For 9 crystals of space group P4_2/mmc, the minimum optical phonon frequency, mean nearest-neighbour distance and shear modulus were computed at the PBEsol level with VASP. The results are collected in the table.

```
crystal,min. optical phonon at Γ (cm⁻¹),mean nearest-neighbour distance (Å),shear modulus (GPa)
NiO,216.07,1.8636,56.53
CuO,175.70,1.9303,23.35
PdO,158.10,2.0207,36.05
AgO,118.80,2.1160,10.45
NiS,147.87,2.1703,22.00
PtS,107.22,2.3062,33.73
PdS,111.45,2.3098,20.17
ReW3,86.71,2.5730,138.75
TaW3,102.37,2.6134,113.40
```

- The highest minimum optical phonon frequency in the table is found for NiO (216.07 cm⁻¹), the lowest for ReW3 (86.71 cm⁻¹).
- Crystals with a larger mean nearest-neighbour distance tend to have a lower minimum optical phonon frequency.
- Against this trend, the minimum optical phonon frequency of NiS (147.87 cm⁻¹) is higher than that of AgO (118.80 cm⁻¹), even though the mean nearest-neighbour distance of NiS (2.1703 Å) is larger than that of AgO (2.1160 Å).
- For the 4 crystals that contain oxygen, the minimum optical phonon frequency averages 167.17 cm⁻¹, whereas the remaining crystals average 111.12 cm⁻¹.